## Crystals of two elements and their effective electron mass, minimum direct gap and density

The following table gives the effective electron mass, minimum direct gap and density of 12 crystals of two elements, as calculated with PBEsol+D3(BJ) in GPAW 26.7.0.

```
crystal,structure,electron mass (mₑ),minimum direct gap (eV),density (g/cm³)
CdF2,fluorite,0.371,3.4,6.53
Cu2O,Pn-3m,0.940,0.6,6.36
GaN,wurtzite,0.160,1.8,5.96
SrF2,fluorite,0.507,7.1,4.45
GeO2,P3_121,0.388,3.3,4.39
CaI2,Pnnm,0.607,3.2,4.32
BaCl2,Pnma,0.652,4.8,4.22
LiF,rock salt,0.890,9.1,2.69
Mg3P2,P-3m1,0.329,2.0,2.43
AlP,zinc blende,0.315,3.3,2.40
LiO,P6_3/mmc,0.925,2.3,2.40
CaCl2,Pnnm,0.878,5.3,2.36
```

Ordering the crystals by density did not bring their minimum direct gap into any evident pattern. Among these crystals, CaCl2 had the lowest density (2.36 g/cm³) and CdF2 the highest (6.53 g/cm³).